Results for crystals of space group P4mm: minimum direct gap and lattice parameter a

Calculations with rSCAN in VASP 6.6.1 give the minimum direct gap and lattice parameter a listed below for 12 crystals of space group P4mm.

| crystal | minimum direct gap (eV) | a (Å) |
|---|---|---|
| BaSrTi2O6 | 2.56 | 3.9454 |
| Ba2SrTi3O9 | 2.59 | 3.9555 |
| ZrTiSn2O6 | 2.63 | 5.5457 |
| BaTiO3 | 2.63 | 3.9849 |
| NaNbO3 | 2.86 | 3.9461 |
| ZrSnPb2O6 | 3.01 | 5.7911 |
| Sr2ZrTiO6 | 3.02 | 5.6597 |
| HfPbO3 | 3.07 | 4.1066 |
| HfSnPb2O6 | 3.08 | 5.7665 |
| HfTiPb2O6 | 3.26 | 5.6267 |
| ZrTiPb2O6 | 3.33 | 5.6293 |
| Ba2TiSnO6 | 3.42 | 5.7203 |

The largest minimum direct gap in the table belongs to Ba2TiSnO6, at 3.42 eV, and the smallest to BaSrTi2O6, at 2.56 eV. As a general tendency, the minimum direct gap is larger where the lattice parameter a is larger. One exception concerns ZrSnPb2O6 and HfTiPb2O6. The lattice parameter a is larger for ZrSnPb2O6 (5.7911 Å) than for HfTiPb2O6 (5.6267 Å), while the minimum direct gap of ZrSnPb2O6, at 3.01 eV, is smaller than that of HfTiPb2O6, at 3.26 eV. Among the crystals listed, 5 contain lead. Their mean minimum direct gap is 3.15 eV, compared with 2.82 eV for the rest.